## Young's modulus and transverse speed of sound of crystals of space group P-4m2

The Young's modulus and transverse speed of sound shown here for 8 crystals of space group P-4m2 were obtained by calculation, with PBEsol as the method and the unnamed code as the program. Unlike the other columns, the mean atomic mass needs no calculation beyond the chemical formula.

```
crystal     Young's modulus (GPa)  mean atomic mass (u)  transverse speed of sound (km/s)
ZnSiP2                        135                 38.85                               3.9
Zn6SeS5                        88                 52.63                               2.8
La2O3                         103                 65.16                               2.6
GaIn3As2N2                     68                 74.01                               2.0
In2AsN                         81                 79.64                               2.2
Nb5MnGe2                      246                 83.09                               3.3
Ga2SbAs                        88                 84.03                               2.5
Hg2TeS                         33                140.21                               1.2
```

On the whole, crystals with a higher transverse speed of sound also have a higher Young's modulus, though the pattern is not without exceptions. ZnSiP2 does not fit this tendency: its transverse speed of sound is higher than that of Nb5MnGe2 (3.9 km/s against 3.3 km/s), yet its Young's modulus is lower (135 GPa against 246 GPa). The highest Young's modulus in the table belongs to Nb5MnGe2, at 246 GPa, and the lowest to Hg2TeS, at 33 GPa.